Using UPET and PET-MAD-S 1.6, the elastic constant C11, mean nearest-neighbour distance, elastic constant C33 and elastic constant C12 were calculated for 15 crystals that contain arsenic, as listed in the table below.

| crystal | C11 (GPa) | mean nearest-neighbour distance (Å) | C33 (GPa) | C12 (GPa) |
|---|---|---|---|---|
| AlIn2As2N (P3m1) | 123 | 2.2695 | 158.69 | 49 |
| Ga2InAs3 (P3m1) | 108 | 2.4815 | 124.43 | 36 |
| Al5AsP4 (R3m) | 147 | 2.3780 | 158.34 | 47 |
| Al3Ga3AsN5 (P3m1) | 256 | 1.9510 | 333.25 | 109 |
| Zn6As3P (R-3m) | 112 | 2.4743 | 119.84 | 48 |
| Ga5SbAs2N4 (P3m1) | 171 | 2.0486 | 118.54 | 86 |
| In2AsP (R3m) | 102 | 2.5781 | 109.22 | 42 |
| CuGeAsS (R3m) | 122 | 2.2870 | 145.78 | 48 |
| Cs2AgAsCl6 (P4/mmm) | 61 | 2.7330 | 35.98 | 24 |
| Ga5As2P3 (R3m) | 141 | 2.3812 | 151.12 | 42 |
| Sr2TlAsI2 (P-6m2) | 36 | 3.3205 | 48.96 | 22 |
| CdPbAs2 (I-42d) | 65 | 2.6674 | 66.15 | 42 |
| GaB4As2N3 (R3m) | 229 | 1.6828 | 485.64 | 207 |
| AlGa4As5 (R3m) | 126 | 2.4551 | 133.92 | 37 |
| TiTl2As2S6 (P-3) | 82 | 2.4430 | 32.46 | 37 |

The largest mean nearest-neighbour distance belongs to Sr2TlAsI2, and the smallest to GaB4As2N3. In general, where the mean nearest-neighbour distance is larger, the elastic constant C11 is lower, with some exceptions. It does not hold for Ga2InAs3 and TiTl2As2S6. Here the crystal with the larger mean nearest-neighbour distance, Ga2InAs3 (2.4815 Å against 2.4430 Å), is also the one whose elastic constant C11 is higher (108 GPa against 82 GPa). Al5AsP4 and AlIn2As2N are a further exception. Al5AsP4 has the larger mean nearest-neighbour distance (2.3780 Å against 2.2695 Å), yet its elastic constant C11 is higher (147 GPa against 123 GPa).